The table below lists the mean nearest-neighbour distance, formation energy and band gap of 10 crystals of space group R3c, all calculated with WC in SIESTA 5.4.2.

```
crystal  mean nearest-neighbour distance (Å)  formation energy (eV/atom)  band gap (eV)
ZnSiTe3                                 2.70                      0.0244            0.0
ZnSiS3                                  2.30                     −0.6485            0.6
Ag3PO3                                  1.93                     −0.8318            1.3
AlInS3                                  2.43                     −0.8938            1.4
RuBiO3                                  2.11                     −1.1451            0.0
MnRuO3                                  1.94                     −1.3649            0.0
BiFeO3                                  2.02                     −1.4375            0.9
AlBiO3                                  2.00                     −2.3163            2.5
AlGaO3                                  1.89                     −2.5417            3.7
LiTaO3                                  1.94                     −2.9348            3.7
```

The formation energy and the band gap tend to move in opposite directions in this table, although not without exception. Compared with MnRuO3, Ag3PO3 has the higher formation energy (−0.8318 eV/atom against −1.3649 eV/atom), yet its band gap of 1.3 eV is larger than the 0.0 eV of MnRuO3. We see this again for ZnSiS3 and RuBiO3. Here ZnSiS3 has the higher formation energy, −0.6485 eV/atom compared with −1.1451 eV/atom for RuBiO3. Even so, its band gap is larger, at 0.6 eV as opposed to 0.0 eV. The mean band gap is 2.5 eV for the 3 crystals that contain aluminium, and 0.9 eV for those that do not.